Crystals that contain scandium: calculated band gap and effective electron mass

For this exercise we take 12 crystals that contain scandium and tabulate their band gap and effective electron mass, values that were calculated with PBE using VASP 6.6.1. The mean atomic mass is fixed by the formula, so it is not among the calculated results.

| crystal | structure | band gap (eV) | electron mass (mₑ) | mean atomic mass (u) |
|---|---|---|---|---|
| CuScO2 | P6_3/mmc | 2.383 | 1.07 | 35.12 |
| ScF3 | Pnma | 5.701 | 3.58 | 25.49 |
| La2ScTaO7 | Cmmm | 2.698 | 1.87 | 55.97 |
| Sc4GeO8 | C2/m | 3.213 | 0.76 | 29.27 |
| Y6ScGaN8 | C2/m | 0.391 | 0.22 | 47.51 |
| La2ScGaO6 | P-6m2 | 3.057 | 0.65 | 48.85 |
| Sc2AlInN4 | R3m | 0.976 | 0.44 | 35.97 |
| ScGaIn3N5 | R3m | 0.322 | 0.09 | 52.92 |
| YScGaN3 | C2/m | 0.735 | 0.40 | 40.93 |
| Sc2Ga3InN6 | Cm | 1.110 | 0.16 | 41.50 |
| ScGa2As3 | Cm | 0.533 | 0.07 | 68.19 |
| LuScO3 | P-3m1 | 3.620 | 1.20 | 53.58 |

The effective electron mass ranges from 0.07 mₑ for ScGa2As3 up to 3.58 mₑ for ScF3. If we order the crystals by band gap, the effective electron mass mostly increases along the list, so a larger band gap tends to come with a larger effective electron mass.

Sc4GeO8 and La2ScTaO7 go against this tendency. Sc4GeO8 has the larger band gap (3.213 eV against 2.698 eV), yet its effective electron mass is smaller: 0.76 mₑ against 1.87 mₑ. Likewise, La2ScGaO6 has a larger band gap than CuScO2 (3.057 eV versus 2.383 eV), but its effective electron mass is smaller, with 0.65 mₑ for La2ScGaO6 compared with 1.07 mₑ for CuScO2. The 6 crystals that contain gallium have a mean effective electron mass of 0.27 mₑ, while the others average 1.49 mₑ.